### Calculated density of states near the Fermi level and substitution energy for point defects in crystals that contain selenium

This table holds density of states near the Fermi level and substitution energy of 11 point defects in crystals that contain selenium. Each value is a PBE result from CP2K.

| crystal | crystal structure | defect | DOS within 0.4 eV of the Fermi level (states/eV per atom) | substitution energy (eV) |
|---|---|---|---|---|
| OsSe2 | Pa-3 | Br-doped, cell of 24 atoms | 0.1 | 1.206 |
| TiSn2Se6 | – | I-doped, sheet, cell of 27 atoms | 0.2 | -0.672 |
| Cr2CuSe4 | spinel | Al-doped, cell of 28 atoms | 0.2 | -1.361 |
| TiSe2 | – | Zr-doped, sheet, cell of 36 atoms | 0.3 | -0.522 |
| Zr2SeC | R-3m | Pb-doped, cell of 28 atoms | 0.3 | 4.711 |
| TaSn2Se3S3 | – | I-doped, sheet, cell of 27 atoms | 0.3 | -0.108 |
| TaWSe4 | – | Sb-doped, sheet, cell of 36 atoms | 0.3 | 3.608 |
| CdPd5Se | P4/mmm | Mg-doped, cell of 28 atoms | 0.4 | -0.877 |
| Cu3SbSe4 | I-42m | Ge-doped, cell of 32 atoms | 0.5 | -0.621 |
| NiAsSe | P2_13 | Te-doped, cell of 24 atoms | 0.5 | 0.331 |
| LaSe | rock salt | I-doped, cell of 32 atoms | 0.5 | 2.082 |

The substitution energy ranges from -1.361 eV for Al-doped Cr2CuSe4 to 4.711 eV for Pb-doped Zr2SeC. Across these crystals, substitution energy does not follow density of states near the Fermi level in any clear way. The defects are neutral. Their energies refer to atoms exchanged with the pure elements.